## Debye temperature, electronic permittivity, bulk modulus and lattice parameter a across crystals with the rock-salt structure

For 9 crystals with the rock-salt structure, PBE calculations in Quantum ESPRESSO 7.5 yield the Debye temperature, electronic permittivity, bulk modulus and lattice parameter a shown in the table.

| crystal | elastic Debye temperature (K) | electronic relative permittivity | bulk modulus (GPa) | a (Å) |
|---|---|---|---|---|
| CaO | 646.6 | 3.777 | 106 | 4.83 |
| CaSe | 325.4 | 5.632 | 48 | 5.96 |
| MgTe | 283.3 | 9.080 | 46 | 5.98 |
| SrTe | 204.1 | 5.966 | 32 | 6.71 |
| LiBr | 259.7 | 3.414 | 26 | 5.51 |
| NaCl | 301.8 | 2.483 | 24 | 5.70 |
| NaH | 502.6 | 3.151 | 23 | 4.83 |
| RbH | 197.2 | 2.809 | 11 | 6.05 |
| KI | 128.7 | 2.810 | 11 | 7.16 |

At 9.080, the electronic permittivity of MgTe is the highest in the set. NaCl has the lowest, 2.483. A higher bulk modulus usually goes with a higher electronic permittivity in this set. Compare CaO and MgTe. The bulk modulus of CaO is higher, 106 GPa against 46 GPa, yet its electronic permittivity of 3.777 is lower than the 9.080 of MgTe.